**Computed effective hole mass and band gap for a set of crystals of space group P3m1**

Listed below are effective hole mass and band gap for 9 crystals of space group P3m1. None of the values is measured, since all come from PBE calculations in FLEUR. The atomic positions and cell shapes had been optimised with PBEsol in advance.

| crystal | hole mass (mₑ) | band gap (eV) |
|---|---|---|
| LuScO3 | 0.874 | 3.598 |
| AlAgS2 | 0.773 | 1.890 |
| ScGaInN3 | 0.680 | 1.631 |
| Zn3SeS2 | 0.332 | 1.621 |
| SiC5 | 0.536 | 1.149 |
| SrAlGeH | 0.648 | 0.589 |
| BaInAs | 0.249 | 0.547 |
| Si3PbC4 | 0.599 | 0.521 |
| ZnHgS2 | 0.213 | 0.494 |

At 0.874 mₑ, the effective hole mass of LuScO3 is the largest in the set. At 0.213 mₑ, that of ZnHgS2 is the smallest. The data show a tendency for the band gap and the effective hole mass to move together. A crystal with a larger band gap mostly has a larger effective hole mass. The trend does not hold for Zn3SeS2 relative to SrAlGeH. The band gap is larger for Zn3SeS2 (1.621 eV) than for SrAlGeH (0.589 eV). The effective hole mass of Zn3SeS2 (0.332 mₑ) is nonetheless smaller than that of SrAlGeH (0.648 mₑ). ScGaInN3 and Zn3SeS2 have nearly the same band gap, 1.631 eV and 1.621 eV. Their effective hole masses differ clearly, at 0.680 mₑ and 0.332 mₑ.